**Crystals of space group P4/mmm that contain ruthenium and their elastic constant C12, volume per atom, elastic constant C33 and elastic constant C13**

The elastic constant C12, volume per atom, elastic constant C33 and elastic constant C13 of 11 crystals of space group P4/mmm that contain ruthenium were computed with MACE-MPA-0 in MACE 0.3.16. The table collects the results.

| crystal | C12 (GPa) | volume per atom (Å³) | C33 (GPa) | C13 (GPa) |
|---|---|---|---|---|
| KLaTiRuO6 | 117.74 | 12.483 | 293 | 127.97 |
| NaLaRu2O6 | 126.58 | 12.497 | 268 | 141.20 |
| RbLaRu2O6 | 137.15 | 12.895 | 286 | 139.61 |
| NbCo2Ru | 223.86 | 13.084 | 274 | 196.82 |
| Sr2ZrRuO6 | 92.02 | 13.784 | 299 | 90.89 |
| CoRuSi4 | 151.67 | 13.941 | 195 | 161.06 |
| Ti4NiRu5 | 158.42 | 14.203 | 337 | 150.22 |
| Sr2RuPbO6 | 70.38 | 14.251 | 210 | 69.68 |
| TiTa2Ru3 | 162.38 | 15.464 | 266 | 172.74 |
| NbRu | 133.10 | 16.016 | 341 | 142.62 |
| Hf2VRu | 83.36 | 17.590 | 257 | 91.98 |

There is a tendency for the elastic constant C12 to increase with the elastic constant C13. NaLaRu2O6 and RbLaRu2O6 go against this tendency. The elastic constant C13 of NaLaRu2O6 is higher (141.20 GPa against 139.61 GPa), yet its elastic constant C12 is lower (126.58 GPa against 137.15 GPa).